### Calculated mean nearest-neighbour distance and minimum direct gap of sheets that contain selenium

This table covers 9 sheets that contain selenium. The mean nearest-neighbour distance and minimum direct gap shown for each were computed with RPBE, and the runs were done in GPAW 26.7.0.

```
crystal  mean nearest-neighbour distance (Å)  minimum direct gap (eV)
SbAsSe3                               2.7743                     0.98
SnSe2                                 2.7624                     1.15
GaSbSe3                               2.7237                     1.06
InSe                                  2.7041                     1.36
ScInSe3                               2.6275                     0.76
MoTeSe                                2.6255                     1.20
Hf2SeS3                               2.5933                     1.15
Hf3SeS5                               2.5881                     1.83
HfSeO                                 2.3414                     1.81
```

The mean nearest-neighbour distance spans from 2.3414 Å for HfSeO to 2.7743 Å for SbAsSe3. On the whole, a larger mean nearest-neighbour distance goes with a smaller minimum direct gap, but not in every case. Compare SnSe2 and ScInSe3. The mean nearest-neighbour distance is larger for SnSe2 (2.7624 Å against 2.6275 Å), but the minimum direct gap of SnSe2 is larger (1.15 eV against 0.76 eV), contrary to the trend. The mean nearest-neighbour distance of ScInSe3 (2.6275 Å) is close to that of MoTeSe (2.6255 Å), yet their minimum direct gap differs clearly, at 0.76 eV and 1.20 eV.